Point defects in crystals that contain selenium and their maximum shift of a host atom, gap between filled and empty levels and outward shift of the neighbours

For 11 point defects in crystals that contain selenium, the maximum shift of a host atom, gap between filled and empty levels and outward shift of the neighbours given below were obtained from PBE+D3(BJ) calculations carried out in VASP.

```
crystal	crystal structure	defect	max. shift of a host atom (Å)	gap between filled and empty levels (eV)	mean outward shift of neighbours (Å)
GaTlSe2	P-6m2	Tl-on-Ga antisite, cell of 32 atoms	0.366	0.000	0.2
GaIn3Te2Se2	P3m1	Te-on-Se antisite (site 1 of 2), cell of 32 atoms	0.074	0.227	0.1
In4TeSe2S	P3m1	S-on-Te antisite, cell of 32 atoms	0.076	0.292	-0.1
W3MoSe6S2	P3m1	S-on-W antisite (site 2 of 3), cell of 36 atoms	0.134	0.000	0.1
BiSb3Se6	R3m	Bi-on-Sb antisite (site 3 of 3), cell of 30 atoms	0.088	0.137	0.1
GaIn3Se4	P3m1	In vacancy (site 3 of 3), cell of 31 atoms	1.337	0.000	-0.8
Ga4TeSe2S	P3m1	Ga-on-S antisite, cell of 32 atoms	0.140	0.000	0.0
Sb2Te2Se	P1	Te-on-Sb antisite (site 1 of 4), cell of 30 atoms	0.086	0.000	0.0
Ga3InSe3S	P3m1	S vacancy, cell of 31 atoms	0.113	0.191	-0.1
CrWSe2S2	P3m1	S vacancy (next to 3 W), cell of 23 atoms	0.061	0.134	-0.1
WMoSe4	P-3m1	Se-on-Mo antisite, cell of 36 atoms	0.193	0.000	0.1
```

The maximum shift of a host atom ranges from 0.061 Å for the S vacancy in CrWSe2S2 to 1.337 Å for the In vacancy in GaIn3Se4. Gap between filled and empty levels and maximum shift of a host atom are negatively correlated in this set: crystals whose gap between filled and empty levels is larger mostly have a smaller maximum shift of a host atom. One exception concerns the S-on-Te antisite in In4TeSe2S and the S vacancy in CrWSe2S2. The gap between filled and empty levels is larger for the S-on-Te antisite in In4TeSe2S (0.292 eV) than for the S vacancy in CrWSe2S2 (0.134 eV), whereas the maximum shift of a host atom is larger for the S-on-Te antisite in In4TeSe2S (0.076 Å) than for the S vacancy in CrWSe2S2 (0.061 Å).